# Ionisation energy, interlayer binding energy, electron affinity and mean nearest-neighbour distance across a set of sheets that contain sulfur

In VASP 6.6.1, with PBE+D3(BJ), the ionisation energy, interlayer binding energy, electron affinity and mean nearest-neighbour distance were calculated for 7 sheets that contain sulfur, and the table reports the results.

| crystal | form | ionisation energy (eV) | binding energy of the two layers (J/m²) | electron affinity (eV) | mean nearest-neighbour distance (Å) |
|---|---|---|---|---|---|
| ZrS2 | turned 180°, S over a deeper S | 6.34 | 0.3602 | 5.316 | 2.560 |
| HfTeS | parallel, S over Hf | 5.21 | 0.4292 | 5.194 | 2.661 |
| PtS2 | parallel, S over S | 6.01 | 0.2680 | 4.649 | 2.389 |
| ZrSeS | turned 180°, Se over Zr | 5.76 | 0.3718 | 5.209 | 2.601 |
| InS | turned 180°, S over a hollow | 6.07 | 0.2854 | 4.715 | 2.534 |
| GaS | turned 180°, S over S | 6.03 | 0.1950 | 3.784 | 2.341 |
| SnS2 | turned 180°, S over Sn | 6.72 | 0.3015 | 5.274 | 2.583 |

The highest interlayer binding energy in the table belongs to HfTeS (0.4292 J/m²), the lowest to GaS (0.1950 J/m²). Where the interlayer binding energy is higher, the mean nearest-neighbour distance is usually larger too. With an interlayer binding energy of 0.3602 J/m², ZrS2 exceeds SnS2 (0.3015 J/m²) in this respect, yet the mean nearest-neighbour distance of ZrS2, 2.560 Å, is smaller than that of SnS2, 2.583 Å.